Below are 11 crystals of space group P1 that contain nitrogen with their volume per atom, lattice parameter b, lattice parameter c and band gap. The values come from PBE calculations in CP2K 2026.2.

\begin{tabular}{lrrrr}
\hline
crystal & volume per atom (Å³) & b (Å) & c (Å) & band gap (eV) \\
\hline
Si3GeSeN4O & 13.4 & 5.57 & 5.609 & 3.36 \\
Si2GePbN4O2 & 14.5 & 5.59 & 5.605 & 1.57 \\
TiSi2GeN4O2 & 13.8 & 5.51 & 5.533 & 2.49 \\
Y2AlGa2InN6 & 14.2 & 6.02 & 6.036 & 2.10 \\
B4AsPN2 & 10.4 & 5.13 & 5.525 & 0.00 \\
ZrTiSi2N4O2 & 14.7 & 5.56 & 5.690 & 2.67 \\
Ti2SiGeN4O2 & 15.1 & 5.70 & 5.716 & 2.40 \\
ZrHf3SiCN2 & 14.3 & 5.75 & 7.461 & 0.00 \\
In6Sb2As2PN & 28.6 & 7.47 & 7.504 & 0.00 \\
Zn4Si2GeSnN8 & 11.7 & 5.50 & 6.489 & 1.94 \\
HfSiGe2N4O2 & 15.2 & 5.72 & 5.739 & 2.80 \\
\hline
\end{tabular}

Where the lattice parameter b is larger, the lattice parameter c is mostly larger too. Compare Si2GePbN4O2 with Zn4Si2GeSnN8: the lattice parameter b is 5.59 Å and 5.50 Å respectively, so Si2GePbN4O2 has the larger lattice parameter b, yet its lattice parameter c is smaller (5.605 Å against 6.489 Å). For the 6 crystals that contain oxygen, the mean lattice parameter c is 5.649 Å. The remaining crystals give 6.603 Å. Of all the entries, In6Sb2As2PN has the largest lattice parameter c, at 7.504 Å. The smallest is that of B4AsPN2, at 5.525 Å. Compare Ti2SiGeN4O2 and ZrHf3SiCN2: the lattice parameter b is 5.70 Å and 5.75 Å, practically the same, but the lattice parameter c is 5.716 Å and 7.461 Å.